Mean nearest-neighbour distances across a set of crystals that contain zinc

ABINIT was used with PBE to calculate mean nearest-neighbour distances. The calculations cover 8 crystals that contain zinc. The table below gives the results. The mean atomic mass is not a calculated result. It follows directly from the chemical formula.

| crystal | structure | mean atomic mass (u) | mean nearest-neighbour distance (Å) |
|---|---|---|---|
| ZnHg2Te3 | Imm2 | 141.56 | 2.7494 |
| ZnSn2Te3 | P-3m1 | 114.27 | 3.0609 |
| ZnSiP2 | Pmn2_1 | 38.85 | 2.2541 |
| MgZn3O4 | Pm-3m | 35.56 | 2.1541 |
| ZnSiP2 | P-4m2 | 38.85 | 2.3117 |
| ZnSe | wurtzite | 72.18 | 2.4820 |
| ZnGeAs2 | I-42d | 71.96 | 2.4798 |
| ZnSiN2 | P-6m2 | 30.37 | 1.9345 |

The mean nearest-neighbour distance is largest for ZnSn2Te3 (3.0609 Å) and smallest for ZnSiN2 (1.9345 Å). The mean atomic mass and the mean nearest-neighbour distance mostly rise together. Where the mean atomic mass is higher, the mean nearest-neighbour distance is usually larger too. The tendency does not hold for every pair. For ZnHg2Te3, the mean atomic mass is higher than for ZnSn2Te3 (141.56 u and 114.27 u), but the mean nearest-neighbour distance is smaller (2.7494 Å and 3.0609 Å).